Table of elastic constant C44, Poisson's ratio, elastic constant C11 and shear modulus for crystals of space group I4_1/amd

The table below lists the elastic constant C44, Poisson's ratio, elastic constant C11 and shear modulus of 15 crystals of space group I4_1/amd, calculated with MACE-MPA-0 in MACE.

| crystal | C44 (GPa) | Poisson's ratio | C11 (GPa) | shear modulus (GPa) |
|---|---|---|---|---|
| SnO2 | 32.20 | 0.342 | 234.4 | 42.36 |
| NbWSi4 | 162.99 | 0.230 | 491.4 | 164.44 |
| LaAsO4 | 39.57 | 0.354 | 176.4 | 35.60 |
| FeCu | 89.70 | 0.336 | 180.7 | 55.49 |
| WMoSi4 | 169.42 | 0.223 | 582.6 | 188.28 |
| TaBO4 | 158.56 | 0.254 | 503.0 | 154.17 |
| Sn | 6.83 | 0.378 | 69.4 | 12.09 |
| TaAlO4 | 40.90 | 0.363 | 463.5 | 71.01 |
| Sc2N | 96.73 | 0.218 | 207.5 | 78.58 |
| HfSiO4 | 105.40 | 0.292 | 391.1 | 105.32 |
| BaLi2O2 | 26.33 | 0.297 | 89.6 | 26.23 |
| CsReS4 | 7.29 | 0.342 | 17.3 | 4.71 |
| CaLi4N2 | 27.14 | 0.255 | 132.4 | 35.55 |
| CaZnO2 | 60.88 | 0.287 | 177.1 | 60.48 |
| TaGaO4 | 67.56 | 0.344 | 443.1 | 81.29 |

Crystals with a higher elastic constant C44 mostly have a higher shear modulus as well. It does not hold for FeCu and TaAlO4. Here the crystal with the higher elastic constant C44, FeCu (89.70 GPa against 40.90 GPa), is also the one whose shear modulus is lower (55.49 GPa against 71.01 GPa). In the series TaBO4 154.17 GPa, TaAlO4 71.01 GPa, TaGaO4 81.29 GPa, only one element changes, moving down its group, but the shear modulus follows no single direction.